**Calculated substitution energy and density of states near the Fermi level, point defects in crystals that contain silicon**

This entry records the substitution energy and density of states near the Fermi level of 8 point defects in crystals that contain silicon. The values came from r2SCAN calculations run in the unnamed code.

```
crystal,crystal structure,defect,substitution energy (eV),DOS within 0.4 eV of the Fermi level (states/eV per atom)
TiTaSi2Ge2,C2,"Hf-doped, cell of 36 atoms",-0.4,0.3
MoSiC2,P6_3mc,"Al-doped, cell of 32 atoms",0.1,0.4
Al7Si,P4/mmm,"Hg-doped, cell of 64 atoms",0.3,0.4
SiSn,Pmma,"Sb-doped, cell of 32 atoms",0.5,0.1
Pt2Si3,P6_3/mmc,"Pd-doped, cell of 30 atoms",0.7,0.2
LaPt3Si,P4mm,"Ge-doped, cell of 30 atoms",0.8,0.5
Pd2Si,P-62m,"Au-doped, cell of 27 atoms",1.2,0.2
MnCo2Si,Heusler,"Sb-doped, cell of 32 atoms",1.8,0.3
```

No clear relation between the density of states near the Fermi level and the substitution energy was seen in this table. The highest density of states near the Fermi level in the table was found for Ge-doped LaPt3Si, at 0.5 states/eV per atom. The lowest density of states near the Fermi level was that of Sb-doped SiSn, at 0.1 states/eV per atom. Energies of the neutral defects were referenced to the pure elements, with which atoms were exchanged.